**Results for crystals that contain platinum: net spin moments per atom**

For 11 crystals that contain platinum, the net spin moments per atom given here were obtained from calculations with PBEsol, performed in CP2K 2026.2. The calculations rest on crystal structures obtained beforehand by relaxation with r2SCAN. Unlike the other quantities, the mean atomic mass is determined by the formula alone and was not calculated.

```
crystal       structure  mean atomic mass (u)  net moment per atom (μB)
Fe6CoPt          P4/mmm                    74                      2.33
Al7Co4NiPt2          Pm                    62                      0.20
Al7Co5Pt2          P2/m                    62                      0.18
Al7Co3Ni2Pt2       P2/m                    62                      0.18
Ca2PtRhO6          C2/m                    47                      0.09
Al7CoNi4Pt2          Pm                    62                      0.04
Al6CoPtIr4       P4/mmm                    99                      0.03
Al6CoPtRh4       P4/mmm                    69                      0.02
Mn3PtN            P-4m2                    75                      0.00
Al6CoNi4Pt       P4/mmm                    54                      0.00
Mn3PtC            P-4m2                    74                      0.00
```

The mean atomic mass does not follow the net spin moment per atom in any recognizable way across the crystals listed.